# Computed formation energy, volume per atom and band gap of crystals that contain oxygen

For 11 crystals that contain oxygen, we calculated the formation energy, volume per atom and band gap with PBEsol, using Quantum ESPRESSO. The results are given below. No calculation enters the mean atomic mass, which is fixed by the chemical formula.

```
crystal            structure  formation energy (eV/atom)  volume per atom (Å³)  band gap (eV)  mean atomic mass (u)
Ba3SrCu4O8                Cm                     -1.7227                15.733          0.000                    55
Sr2HfO4               I4/mmm                     -3.2571                14.910          3.673                    60
ZrSnPb2O6               P4mm                     -2.0121                14.041          2.333                    72
KCaHfNbO6              F-43m                     -2.9712                13.016          2.497                    45
YGaCu2O4                Imm2                     -1.8193                12.994          1.239                    44
GeSnO3      cubic perovskite                     -1.0633                12.876          1.736                    48
BaSrRu2O6             P4/mmm                     -1.8596                12.305          0.000                    52
NaGa2CuO4              P-6m2                     -1.4876                11.635          0.000                    36
AlRu2O4               spinel                     -1.2867                10.335          0.000                    42
Li7HfO6                   R3                     -2.1585                 9.532          0.000                    23
AlGa3O6                  R-3                     -2.2192                 9.451          3.303                    33
```

Where the volume per atom is larger, the mean atomic mass is usually higher too. Ba3SrCu4O8 departs from this trend. Its volume per atom is larger than that of ZrSnPb2O6 (15.733 Å³ against 14.041 Å³), yet its mean atomic mass is lower (55 u against 72 u).

A further exception involves KCaHfNbO6 and BaSrRu2O6: KCaHfNbO6 has the larger volume per atom (13.016 Å³ against 12.305 Å³ for BaSrRu2O6), while its mean atomic mass (45 u) is lower than that of BaSrRu2O6 (52 u). Of the crystals in the table, Ba3SrCu4O8 has the largest volume per atom (15.733 Å³) and AlGa3O6 the smallest volume per atom (9.451 Å³).